Results for antimony vacancies: calculated defect formation energy, outward shift of the neighbours and maximum shift of a host atom

The 16 antimony vacancies considered here were each calculated with PBEsol, using VASP, and their defect formation energy, outward shift of the neighbours and maximum shift of a host atom are collected in the table.

| crystal | crystal structure | defect | defect formation energy (eV) | mean outward shift of neighbours (Å) | max. shift of a host atom (Å) |
|---|---|---|---|---|---|
| BiSb3Te2Se4 | – | Sb vacancy (site 1 of 3), sheet, cell of 19 atoms | 2.51 | 0.0 | 0.26 |
| TaRuSb | half-Heusler | Sb vacancy, cell of 23 atoms | 5.56 | 0.0 | 0.02 |
| InSbTe3 | – | Sb vacancy, sheet, cell of 19 atoms | 1.96 | -0.3 | 1.14 |
| Al5GaSb2As4 | Cm | Sb vacancy (next to 3 Al and 1 Ga), cell of 23 atoms | 2.87 | -0.2 | 0.59 |
| Al2GaIn3Sb6 | P-4m2 | Sb vacancy (site 3 of 3), cell of 23 atoms | 2.33 | -0.3 | 1.05 |
| Al2BiSb | Pm | Sb vacancy (site 1 of 3), cell of 23 atoms | 3.10 | -0.3 | 0.86 |
| InAlSb2 | R3m | Sb vacancy (next to 3 Al and 1 In), cell of 27 atoms | 3.03 | -0.7 | 2.98 |
| Al5InSb6 | Pm | Sb vacancy (site 5 of 6), cell of 23 atoms | 3.27 | -0.2 | 0.81 |
| AlB4Sb4N | R3m | Sb vacancy (site 4 of 4), cell of 29 atoms | 4.75 | 0.0 | 0.57 |
| BaSb2O6 | P-31m | Sb vacancy, cell of 26 atoms | 13.55 | 0.2 | 0.28 |
| In8Sb7P | Cm | Sb vacancy (site 5 of 7), cell of 31 atoms | 1.99 | -0.3 | 1.26 |
| NaSbTe2 | R-3m | Sb vacancy, cell of 27 atoms | 2.48 | 0.1 | 0.09 |
| LiSbS2 | I4_1/amd | Sb vacancy, cell of 31 atoms | 1.45 | 0.1 | 0.18 |
| B2SbAs | R3m | Sb vacancy, cell of 27 atoms | 4.81 | -0.1 | 0.20 |
| Sb4Te3Se3 | – | Sb vacancy (site 2 of 4), sheet, cell of 19 atoms | 1.65 | -0.5 | 2.43 |
| Li6BiSb | R-3m | Sb vacancy, −0.5% biaxial strain in the (0001) plane, cell of 31 atoms | 3.42 | -0.1 | 0.17 |

With a maximum shift of a host atom of 2.98 Å, the Sb vacancy in InAlSb2 stands at the top of the set. The Sb vacancy in TaRuSb stands at the bottom, with 0.02 Å. The data suggest an inverse tendency: where the outward shift of the neighbours is larger, the maximum shift of a host atom is usually smaller. An exception is the Sb vacancy in BaSb2O6. Its outward shift of the neighbours (0.2 Å) is larger than that of the Sb vacancy in TaRuSb (0.0 Å), yet its maximum shift of a host atom, 0.28 Å, is larger than the 0.02 Å of the Sb vacancy in TaRuSb. Averaged over the 5 crystals that contain indium, the maximum shift of a host atom is 1.45 Å. The remaining crystals average 0.51 Å. Only neutral defects are considered, and the energies refer to exchange of atoms with the pure elements.